Listed here are the Debye temperature, Poisson's ratio and Young's modulus of 12 crystals of space group P4/mmm, as obtained from PBEsol calculations run in the unnamed plane-wave code.

<table>
<tr><th>crystal</th><th>elastic Debye temperature (K)</th><th>Poisson's ratio</th><th>Young's modulus (GPa)</th></tr>
<tr><td>ZrHf2TiC2N2</td><td>648</td><td>0.1990</td><td>470.0</td></tr>
<tr><td>GaAlN2</td><td>892</td><td>0.2034</td><td>443.0</td></tr>
<tr><td>SrCaO2</td><td>524</td><td>0.2311</td><td>165.8</td></tr>
<tr><td>BaSrHf2O6</td><td>491</td><td>0.2480</td><td>257.1</td></tr>
<tr><td>BaNaTa2O6</td><td>524</td><td>0.2681</td><td>278.1</td></tr>
<tr><td>PbSnS2</td><td>252</td><td>0.2755</td><td>82.0</td></tr>
<tr><td>ThSc</td><td>208</td><td>0.2788</td><td>76.8</td></tr>
<tr><td>TiNbAl2</td><td>481</td><td>0.2889</td><td>173.6</td></tr>
<tr><td>Th2AsP</td><td>254</td><td>0.3074</td><td>127.8</td></tr>
<tr><td>NbMo3</td><td>443</td><td>0.3105</td><td>291.8</td></tr>
<tr><td>Ce3ZrO8</td><td>495</td><td>0.3210</td><td>221.6</td></tr>
<tr><td>AgPd</td><td>282</td><td>0.3551</td><td>137.3</td></tr>
</table>

The Young's modulus ranges from 76.8 GPa for ThSc to 470.0 GPa for ZrHf2TiC2N2. On the whole, a higher Young's modulus goes together with a higher Debye temperature in this table. Compare NbMo3 with SrCaO2. The Young's modulus of NbMo3 is higher (291.8 GPa against 165.8 GPa), while its Debye temperature is lower (443 K against 524 K), contrary to the tendency.